Here I report calculated band gap and ionisation energy for 8 films that contain selenium. All values come from optB88-vdW calculations carried out in VASP 6.6.1. The structures used here had been relaxed beforehand with PBEsol, a different method.

```
crystal,crystal structure,film,band gap (eV),ionisation energy (eV)
CdSe(10-10),wurtzite,7.5 Å,1.27,5.9
OsSe2(001),–,"9 Å, Se at the surface",0.28,5.0
Pb2SeS(110),P4/mmm,12.0 Å,0.97,4.6
GeSnTeSe(010),R3m,8.4 Å,0.60,4.9
Os3Te2Se4(001),–,"9 Å, Te at the surface",0.23,4.8
Ge5Te2Se2S(010),Cm,4.0 Å,1.39,5.2
MgPbSeS(11-20),R3m,4.0 Å,2.48,5.5
K2SeBr2O5(11-20),–,"12 Å, Se at the surface",2.26,6.0
```

I find the highest ionisation energy for K2SeBr2O5(11-20) and the lowest for Pb2SeS(110), at 6.0 eV and 4.6 eV respectively. Crystals with a larger band gap tend to have a higher ionisation energy as well. An exception: Pb2SeS(110) has a larger band gap than OsSe2(001) (0.97 eV against 0.28 eV), yet its ionisation energy of 4.6 eV is lower than the 5.0 eV of OsSe2(001).